Table of formation energy, mean nearest-neighbour distance and effective hole mass for 9 crystals that contain indium. The calculations were done in VASP with mBEEF.

| crystal | structure | formation energy (eV/atom) | mean nearest-neighbour distance (Å) | hole mass (mₑ) |
|---|---|---|---|---|
| InBN2 | P-4m2 | -0.0056 | 1.78 | 0.4 |
| LuScIn2N4 | P2/m | -0.8829 | 2.31 | 0.4 |
| YScIn2N4 | R3m | -0.8806 | 2.33 | 0.4 |
| ScAlIn2N4 | P2/m | -0.6391 | 2.19 | 0.5 |
| LaInSe3 | Pnma | -1.3427 | 2.76 | 0.5 |
| KInSe2 | R-3m | -0.9326 | 2.93 | 0.6 |
| InSbF6 | R-3 | -2.4099 | 2.03 | 3.8 |
| InPF6 | R-3 | -2.6250 | 1.79 | 3.9 |
| InAsF6 | R-3 | -2.2606 | 1.90 | 4.1 |

- On the whole, crystals with a higher formation energy have a smaller effective hole mass, though not every pair follows this.
- ScAlIn2N4 and LuScIn2N4 don't fit this. The formation energy of ScAlIn2N4 is higher (-0.6391 eV/atom vs. -0.8829 eV/atom), but its effective hole mass of 0.5 mₑ is larger than the 0.4 mₑ of LuScIn2N4.
- The 3 crystals that contain fluorine have a mean effective hole mass of 3.9 mₑ. For the others the mean is 0.5 mₑ.